Gap between filled and empty levels, maximum shift of a host atom and outward shift of the neighbours, point defects in crystals that contain oxygen

Below are gap between filled and empty levels, maximum shift of a host atom and outward shift of the neighbours of 9 point defects in crystals that contain oxygen. All values were calculated with PBEsol in the unnamed code.

```json
[
  {"crystal": "Y2Sc4O9", "crystal structure": "R3", "defect": "Sc-on-Y antisite (7-fold site), cell of 60 atoms", "gap between filled and empty levels (eV)": 3.645, "max. shift of a host atom (Å)": 0.144, "mean outward shift of neighbours (Å)": -0.10},
  {"crystal": "HfO2", "crystal structure": "P2_1/c", "defect": "O vacancy (3-fold site), cell of 23 atoms", "gap between filled and empty levels (eV)": 0.921, "max. shift of a host atom (Å)": 0.070, "mean outward shift of neighbours (Å)": -0.02},
  {"crystal": "ZrO2", "crystal structure": "P2_1/c", "defect": "O vacancy (3-fold site), cell of 23 atoms", "gap between filled and empty levels (eV)": 0.526, "max. shift of a host atom (Å)": 0.084, "mean outward shift of neighbours (Å)": 0.00},
  {"crystal": "LaLuY2O6", "crystal structure": "P3m1", "defect": "O vacancy (next to 3 La, 6 O and 3 Y), cell of 29 atoms", "gap between filled and empty levels (eV)": 1.008, "max. shift of a host atom (Å)": 0.065, "mean outward shift of neighbours (Å)": 0.02},
  {"crystal": "ScGaCu2O4", "crystal structure": "P-3m1", "defect": "Sc-on-Cu antisite, cell of 32 atoms", "gap between filled and empty levels (eV)": 0.425, "max. shift of a host atom (Å)": 0.122, "mean outward shift of neighbours (Å)": 0.12},
  {"crystal": "BaHgO2", "crystal structure": "R-3m", "defect": "Hg vacancy, cell of 27 atoms", "gap between filled and empty levels (eV)": 0.000, "max. shift of a host atom (Å)": 0.182, "mean outward shift of neighbours (Å)": 0.18},
  {"crystal": "SrHfO3", "crystal structure": "Pnma", "defect": "Sr vacancy, cell of 39 atoms", "gap between filled and empty levels (eV)": 0.000, "max. shift of a host atom (Å)": 0.348, "mean outward shift of neighbours (Å)": 0.20},
  {"crystal": "HfPbO3", "crystal structure": "Pbam", "defect": "Hf vacancy, cell of 39 atoms", "gap between filled and empty levels (eV)": 0.762, "max. shift of a host atom (Å)": 0.776, "mean outward shift of neighbours (Å)": 0.23},
  {"crystal": "MgZnO2", "crystal structure": "R3m", "defect": "Zn vacancy, cell of 27 atoms", "gap between filled and empty levels (eV)": 0.000, "max. shift of a host atom (Å)": 0.281, "mean outward shift of neighbours (Å)": 0.25}
]
```

On the whole, outward shift of the neighbours runs against gap between filled and empty levels: the larger the gap between filled and empty levels, the smaller the outward shift of the neighbours, with exceptions. The Hf vacancy in HfPbO3 and the Sc-on-Cu antisite in ScGaCu2O4 go against this: the Hf vacancy in HfPbO3 has the larger gap between filled and empty levels (0.762 eV against 0.425 eV) but the larger outward shift of the neighbours (0.23 Å against 0.12 Å).